Maximum atomic spin moments for crystals that contain chlorine, as calculated

Calculations with PBEsol in GPAW give the maximum atomic spin moments for the 10 crystals that contain chlorine in the table below. The atomic positions and cell shapes come from an earlier relaxation with rev-vdW-DF2. The mean atomic mass is not a result of the calculations. It follows directly from the formula of each crystal.

```
crystal     structure  mean atomic mass (u)  max. spin moment of an atom (μB)
MoCl3            C2/m                 50.58                             0.756
Co2NiBrCl5         Cm                 48.19                             2.428
CoNi2BrCl5         Cm                 48.16                             2.426
Ni3BrCl5           Cm                 48.14                             1.456
CuCl2            C2/m                 44.82                             0.493
CoCl2            R-3m                 43.28                             2.440
NiCl2            R-3m                 43.20                             1.456
MnGeCl6            R3                 42.53                             4.267
FeCl2            C2/m                 42.25                             3.363
MnCl2            R-3m                 41.95                             4.301
```

The maximum atomic spin moment ranges from 0.493 μB for CuCl2 up to 4.301 μB for MnCl2. The maximum atomic spin moment and the mean atomic mass tend to move in opposite directions: crystals with a larger maximum atomic spin moment usually have a lower mean atomic mass. Co2NiBrCl5 and CuCl2 go against the tendency. Although the maximum atomic spin moment of Co2NiBrCl5 is larger (2.428 μB versus 0.493 μB), its mean atomic mass is higher than that of CuCl2 (48.19 u versus 44.82 u).